# Crystals of space group P-42m and their band gap, electronic permittivity, Young's modulus and lattice parameter c

The table that follows gathers 13 crystals of space group P-42m together with their band gap, electronic permittivity, Young's modulus and lattice parameter c. The values are not measured but calculated, with PBEsol as implemented in VASP 6.6.1.

\begin{tabular}{lrrrr}
\hline
crystal & band gap (eV) & electronic relative permittivity & Young's modulus (GPa) & c (Å) \\
\hline
YGa2InN4 & 0.872 & 7.29 & 136.4 & 4.906 \\
Al2CdTe4 & 1.428 & 8.47 & 42.5 & 6.263 \\
Li2HgI4 & 1.522 & 4.53 & 13.7 & 6.188 \\
YScAl2N4 & 1.705 & 6.24 & 127.3 & 4.737 \\
YAl2GaN4 & 1.819 & 6.04 & 157.5 & 4.678 \\
Al2GaInN4 & 1.890 & 5.71 & 237.4 & 4.546 \\
Li2NbAgS4 & 2.082 & 3.74 & 21.3 & 5.807 \\
ScGaB2N4 & 2.225 & 7.02 & 220.5 & 4.457 \\
ScAl2InN4 & 2.311 & 6.01 & 182.2 & 4.747 \\
ScAlGa2N4 & 2.521 & 6.00 & 195.4 & 4.516 \\
AlGa2BN4 & 2.897 & 5.50 & 349.7 & 4.236 \\
ScAl2GaN4 & 2.957 & 5.70 & 202.1 & 4.563 \\
Zr3HfO8 & 4.080 & 5.48 & 199.1 & 5.164 \\
\hline
\end{tabular}

On the whole, crystals with a larger lattice parameter c have a lower Young's modulus, although there are exceptions. Consider Zr3HfO8 and YScAl2N4. The lattice parameter c is 5.164 Å for Zr3HfO8 and 4.737 Å for YScAl2N4, so Zr3HfO8 has the larger lattice parameter c. Its Young's modulus, however, is higher: 199.1 GPa, as against 127.3 GPa. Among the crystals that contain nitrogen, of which there are 9, the Young's modulus averages 200.9 GPa, while among the rest it averages 69.2 GPa. No crystal in the table exceeds AlGa2BN4 in Young's modulus (349.7 GPa), and none falls below Li2HgI4 (13.7 GPa).